# Ionisation energy and band gap across films that contain lithium

For 18 films that contain lithium, we calculated the ionisation energy and band gap. The calculations used HSE06@PBE and were carried out in GPAW 26.7.0. The geometries used here were relaxed in advance with PBE.

```
crystal           crystal structure                     film  ionisation energy (eV)  band gap (eV)
Li2AgSb(100)                   Cmcm                   12.1 Å                    3.64           0.73
LiAlO2(11-20)                  R-3m                    5.7 Å                    7.33           5.17
LiAg3Cl4(100)                  C2/m                   19.1 Å                    7.16           3.02
Li3LaSeC(11-20)                P3m1                    6.1 Å                    3.51           1.58
LiInTe2(110)                  I-42d                   11.5 Å                    6.09           2.36
LiTaO3(0001)                    R-3                   19.3 Å                    7.95           6.29
LiAlS2(11-20)                   R3m                    7.6 Å                    6.83           3.66
LiZnP(110)                        –  14 Å, Li at the surface                    4.66           1.87
LiPbIO(010)                    C2/m                    4.1 Å                    6.02           4.08
Li4Cl3F(10-10)                    –   14 Å, F at the surface                    8.07           6.99
LiI(110)                  rock salt                    4.3 Å                    6.75           4.79
LiNO2(010)                     Imm2                   12.9 Å                    8.31           3.81
LiNbS3(11-20)                   R3c                    6.3 Å                    6.66           2.20
Na2LiGaAs2(110)                Cmce                   13.9 Å                    4.47           1.31
Li2Nb2SO5(10-11)                  –    9 Å, S at the surface                    7.68           3.87
LiGaO2(110)                  P4/mmm                    8.5 Å                    7.05           2.21
Li5I3Cl2(110)                     –  11 Å, Cl at the surface                    5.37           3.77
LiHF2(11-20)                   R-3m                    7.6 Å                   10.51           9.48
```

The band gap and the ionisation energy mostly move together. A larger band gap usually comes with a higher ionisation energy. The tendency does not hold for LiPbIO(010) and LiAg3Cl4(100). Of the two, LiPbIO(010) has the larger band gap, at 4.08 eV compared with 3.02 eV. But its ionisation energy of 6.02 eV is lower than the 7.16 eV of LiAg3Cl4(100). LiAlO2(11-20) and LiNO2(010) likewise do not fit. The band gap of LiAlO2(11-20) (5.17 eV) is larger than that of LiNO2(010) (3.81 eV). The ionisation energy of LiAlO2(11-20) (7.33 eV) is nevertheless lower than that of LiNO2(010) (8.31 eV). The ionisation energy spans a range from 3.51 eV for Li3LaSeC(11-20) to 10.51 eV for LiHF2(11-20).